Calculated lattice parameter a and entropy at 298 K of crystals of space group Im-3m that contain osmium

Listed below are the lattice parameter a and entropy at 298 K of 8 crystals of space group Im-3m that contain osmium. All values were calculated at the PBEsol level, with VASP used throughout.

| crystal | a (Å) | entropy at 298 K (J/(K·mol of atoms)) |
|---|---|---|
| Al4Co3Os | 5.760 | 23.0 |
| Al4Ni3Os | 5.810 | 25.8 |
| Ru3OsSi4 | 5.837 | 23.9 |
| RuOs3Si4 | 5.864 | 25.2 |
| Al4CoOs3 | 5.930 | 26.6 |
| Al4NiOs3 | 5.942 | 26.9 |
| Al4Ru3Os | 5.963 | 26.0 |
| Al4RuOs3 | 5.982 | 27.1 |

A tendency is observed for the entropy at 298 K to be higher where the lattice parameter a is larger. Not every pair fits. For Ru3OsSi4 the lattice parameter a is 5.837 Å and the entropy at 298 K is 23.9 J/(K·mol of atoms). For Al4Ni3Os they are 5.810 Å and 25.8 J/(K·mol of atoms). The entropy at 298 K of Ru3OsSi4 is lower, although its lattice parameter a is larger. Of all entries, Al4RuOs3 has the largest lattice parameter a and Al4Co3Os the smallest, with 5.982 Å and 5.760 Å respectively.